GPAW calculations with PBE gave the net spin moment per atom and degree of spin polarisation near the Fermi level of the 10 crystals of three elements set out in the table. The geometries used here come from an earlier relaxation with rev-vdW-DF2. The column of mean atomic mass comes from the chemical formula, not from the calculations.

| crystal | structure | net moment per atom (μB) | mean atomic mass (u) | degree of spin polarisation (%) |
|---|---|---|---|---|
| TaFeSe4 | P-6m2 | 0.3 | 92.1 | 13 |
| FeSbSe4 | P-6m2 | 0.3 | 82.2 | 23 |
| Fe2PCl | P4mm | 1.1 | 44.5 | 24 |
| VMoSe4 | P-6m2 | 0.2 | 77.1 | 31 |
| VMoS4 | P-6m2 | 0.1 | 45.9 | 40 |
| Cr2TeSe | P4mm | 0.1 | 77.6 | 43 |
| CrPI | P-6m2 | 0.8 | 70.0 | 57 |
| MoPI | P-6m2 | 0.3 | 84.6 | 57 |
| ReSnSe4 | P-3m1 | 0.2 | 103.5 | 58 |
| CrPI | R3m | 0.7 | 70.0 | 96 |

Degree of spin polarisation near the Fermi level runs from 13 % for TaFeSe4 up to 96 % for CrPI (R3m). No obvious pattern links the mean atomic mass of these crystals to their degree of spin polarisation near the Fermi level.